## Crystals of four elements and their computed density and mean nearest-neighbour distance

The table lists density and mean nearest-neighbour distance for 10 crystals of four elements. All values were calculated with PET-OMAD-S+D3(BJ) in UPET.

```json
[
  {"crystal": "CdPbTeSe (P3m1)", "density (g/cm³)": 6.116, "mean nearest-neighbour distance (Å)": 2.7323},
  {"crystal": "Hg4Te2SeS (Aem2)", "density (g/cm³)": 8.232, "mean nearest-neighbour distance (Å)": 2.6100},
  {"crystal": "Ga4SbAs2P (P-42m)", "density (g/cm³)": 5.332, "mean nearest-neighbour distance (Å)": 2.4123},
  {"crystal": "Al3InAs2P2 (P1)", "density (g/cm³)": 3.818, "mean nearest-neighbour distance (Å)": 2.3911},
  {"crystal": "Ga5SbAs2P2 (Cm)", "density (g/cm³)": 5.174, "mean nearest-neighbour distance (Å)": 2.3767},
  {"crystal": "SrGaGeH (P3m1)", "density (g/cm³)": 5.439, "mean nearest-neighbour distance (Å)": 2.0915},
  {"crystal": "YSc2Al2N5 (Cm)", "density (g/cm³)": 4.790, "mean nearest-neighbour distance (Å)": 2.0879},
  {"crystal": "AlBPN (P-6m2)", "density (g/cm³)": 2.498, "mean nearest-neighbour distance (Å)": 1.8230},
  {"crystal": "Na2SrV4O12 (P4/nbm)", "density (g/cm³)": 3.300, "mean nearest-neighbour distance (Å)": 1.7962},
  {"crystal": "CaZnC2O6 (R-3)", "density (g/cm³)": 3.579, "mean nearest-neighbour distance (Å)": 1.4739}
]
```

Crystals with a larger mean nearest-neighbour distance mostly have a higher density as well. Al3InAs2P2 and SrGaGeH go against the tendency. The mean nearest-neighbour distance is larger for Al3InAs2P2, at 2.3911 Å against 2.0915 Å. Its density is still lower, at 3.818 g/cm³ against 5.439 g/cm³. CdPbTeSe has the largest mean nearest-neighbour distance in the table, at 2.7323 Å. CaZnC2O6 has the smallest, at 1.4739 Å.